### Lattice parameter a and formation energy of crystals of space group P6_322

The lattice parameter a and formation energy of 12 crystals of space group P6_322 were calculated with MACE-MPA-0 in MACE 0.3.16 and are gathered in the table that follows. The mean atomic mass needs no calculation of this kind, since it is fixed by the formula of each crystal.

\begin{tabular}{lrrr}
\hline
crystal & mean atomic mass (u) & a (Å) & formation energy (eV/atom) \\
\hline
Cu5W & 83.60 & 4.5069 & 0.3235 \\
Co3N & 47.70 & 4.5428 & 0.0365 \\
Ni3N & 47.52 & 4.5402 & 0.0014 \\
Al5W & 53.12 & 4.8779 & -0.1540 \\
TaAl5 & 52.64 & 4.9460 & -0.1981 \\
Al5Mo & 38.48 & 4.8884 & -0.2452 \\
MgNi2Te3 & 87.42 & 7.1462 & -0.2525 \\
Mg3N & 21.73 & 5.3487 & -0.2792 \\
Zr3C & 71.42 & 5.7185 & -0.4166 \\
Mg2NiTe3 & 81.68 & 7.2044 & -0.4613 \\
Zr3C2N & 51.95 & 5.6405 & -1.0871 \\
ReO3 & 58.55 & 4.9240 & -1.6921 \\
\hline
\end{tabular}

At 7.2044 Å, the lattice parameter a of Mg2NiTe3 is the largest listed, whereas that of Cu5W, at 4.5069 Å, is the smallest. The formation energy and the lattice parameter a largely move against each other, and a smaller lattice parameter a is found mostly among the crystals whose formation energy is higher. Compare MgNi2Te3 with ReO3. The former has the higher formation energy, −0.2525 eV/atom against −1.6921 eV/atom, but its lattice parameter a is larger, 7.1462 Å against 4.9240 Å. Separating out the 3 crystals that contain magnesium gives a mean lattice parameter a of 6.5664 Å for that group and 4.9539 Å for the remainder.